**Calculated gap between filled and empty levels and maximum atomic spin moment of point defects in crystals that contain oxygen**

We start with a table of 14 point defects in crystals that contain oxygen. Its columns show the gap between filled and empty levels and maximum atomic spin moment, each calculated with Quantum ESPRESSO 7.5 at the r2SCAN level. The crystal structures used here had already been relaxed with PBE, which is a different method.

| crystal | crystal structure | defect | gap between filled and empty levels (eV) | max. spin moment of an atom (μB) |
|---|---|---|---|---|
| Na5ReO6 | C2/m | 20% Mg | 0.06 | 0.495 |
| MgZn2O3 | P3m1 | 16.7% N | 0.00 | 0.737 |
| HfTi3O8 | Cmmm | Nb-doped, cell of 24 atoms | 0.00 | 0.173 |
| BaSrTi2O6 | Amm2 | 16.7% N | 0.00 | 0.643 |
| KLaTi2O6 | Amm2 | 8.33% P | 0.45 | 0.428 |
| Ti3NiO6 | R3 | 16.7% N | 0.23 | 1.100 |
| TiO2 | Pbcn | 25% Nb | 0.00 | 0.270 |
| MgZn2CdO4 | Pm | Au-doped, cell of 32 atoms | 0.52 | 0.292 |
| ScTaSi2O8 | I-4m2 | 25% Al | 0.00 | 0.153 |
| ZrHfSi2O8 | I-4m2 | 12.5% N | 1.42 | 0.558 |
| SiCO4 | C222_1 | 12.5% N | 2.14 | 0.449 |
| RbClO3 | R3m | Cl vacancy, cell of 34 atoms | 1.93 | 0.308 |
| HfO2 | P4_2/nmc | 25% N, +1% biaxial strain in the (001) plane | 0.96 | 0.665 |
| Li2NbMn3O8 | C2/m | Li vacancy, cell of 27 atoms | 0.00 | 3.315 |

In this table, the gap between filled and empty levels and the maximum atomic spin moment show no clear relation to each other. Among the crystals in the table, 3 contain silicon. Their mean gap between filled and empty levels is 1.19 eV, whereas the mean for the others is 0.38 eV.